**Calculated effective electron mass, volume per atom and band gap of crystals of space group I4mm that contain oxygen**

The effective electron mass, volume per atom and band gap of 11 crystals of space group I4mm that contain oxygen were calculated with SIESTA at the PBE level and are collected in the table.

| crystal | electron mass (mₑ) | volume per atom (Å³) | band gap (eV) |
|---|---|---|---|
| SrLaInO4 | 0.374 | 15.9 | 2.87 |
| LaLuMgO4 | 0.588 | 13.0 | 2.97 |
| LaScPbO4 | 0.516 | 15.2 | 2.15 |
| LuMgScO4 | 0.811 | 11.6 | 2.60 |
| BaLaScO4 | 0.680 | 15.7 | 3.03 |
| LuMgAlO4 | 0.255 | 11.2 | 1.24 |
| BaSrTi2O6 | 0.603 | 12.9 | 1.79 |
| LuYMgO4 | 0.541 | 12.1 | 3.19 |
| WSnO5 | 0.815 | 19.4 | 1.58 |
| TaSbO5 | 0.820 | 19.3 | 1.21 |
| KLi2AuO2 | 1.099 | 14.9 | 2.60 |

At the top end, LuYMgO4 reaches a band gap of 3.19 eV, and at the bottom end TaSbO5 has 1.21 eV. Knowing the band gap of a crystal here says little about its effective electron mass. Of the crystals listed, 4 contain lanthanum. Their mean band gap is 2.75 eV, compared with 2.03 eV for the rest.